Mean nearest-neighbour distance and density of crystals that contain aluminium

The table below lists the mean nearest-neighbour distance and density of 7 crystals that contain aluminium, calculated with PBE+D3(BJ) in VASP 6.6.1. Mean atomic masses were not computed in this study but derived from the formulas.

| crystal | structure | mean atomic mass (u) | mean nearest-neighbour distance (Å) | density (g/cm³) |
|---|---|---|---|---|
| Mg10AlBi | C2 | 39.92 | 3.0553 | 3.05 |
| AlB7Sb2N6 | Pm | 26.89 | 1.6255 | 3.42 |
| AlHO2 | Pnnm | 15.00 | 1.3864 | 3.58 |
| Al2Cu | I4/mmm | 39.17 | 2.6094 | 4.64 |
| AlAuBr2Cl2 | Cm | 75.78 | 2.3568 | 4.86 |
| Al2Ga3InN6 | P31m | 38.50 | 1.9345 | 5.45 |
| TaAlSe4 | P-6m2 | 87.30 | 2.5749 | 6.95 |

At the two ends of the mean nearest-neighbour distance range stand Mg10AlBi, at the top with 3.0553 Å, and AlHO2, at the bottom with 1.3864 Å. Where the mean atomic mass is higher, the mean nearest-neighbour distance is usually larger too. The rule does not hold for every pair. Although AlAuBr2Cl2 has the higher mean atomic mass (75.78 u, compared with 39.17 u for Al2Cu), its mean nearest-neighbour distance of 2.3568 Å is smaller than the 2.6094 Å of Al2Cu. It should be kept in mind that such calculations cannot tell us whether every one of these crystals can actually be made. Some are known only on paper.